**Calculated band gaps for crystals of space group Cmmm that contain oxygen**

Using VASP 6.6.1 with PW91, I calculated the band gaps of 8 crystals of space group Cmmm that contain oxygen, as listed below. The geometries came from an earlier relaxation with PBEsol. The mean atomic mass was derived from the formula rather than from the runs.

```
crystal,mean atomic mass (u),band gap (eV)
RhWS2O2,63.81,0.00
RhMoS2O2,49.16,0.00
CrRhS2O2,41.84,0.00
TiVO4,27.13,0.00
TaAsO4,53.31,0.86
Nb2O5,37.97,1.51
HfSiO4,45.10,1.84
Ta2O5,63.13,2.18
```

Across these crystals, knowing the band gap told little about the mean atomic mass. For the 3 crystals that contain sulfur, the band gap averaged 0.00 eV, compared with 1.28 eV for the remaining ones. These results said nothing about whether each crystal can actually be made. Some of them exist only on paper.